Calculations with optB88-vdW, run in CP2K, provide the formation energy and lattice parameter a of the 6 crystals of space group Fm-3m that contain chlorine in the table below. The formula alone fixes the mean atomic mass, so this column does not depend on the calculations.

| crystal | mean atomic mass (u) | formation energy (eV/atom) | a (Å) |
|---|---|---|---|
| Cs2SnCl6 | 66.36 | -1.785 | 10.36 |
| Cs2LiYCl6 | 57.44 | -2.475 | 10.45 |
| Cs2LiBiCl6 | 69.44 | -1.892 | 10.63 |
| Cs2AuSbCl6 | 79.72 | -1.423 | 10.75 |
| Cs2AgSbCl6 | 70.81 | -1.554 | 10.76 |
| Cs2NaSbCl6 | 62.33 | -1.821 | 10.78 |

Of all entries, Cs2AuSbCl6 has the highest formation energy, at -1.423 eV/atom, and Cs2LiYCl6 the lowest formation energy, at -2.475 eV/atom. Crystals with a higher formation energy mostly have a higher mean atomic mass as well. The tendency does not hold for Cs2SnCl6 and Cs2LiBiCl6. Although Cs2SnCl6 has a higher formation energy (-1.785 eV/atom against -1.892 eV/atom), its mean atomic mass is lower than that of Cs2LiBiCl6 (66.36 u against 69.44 u).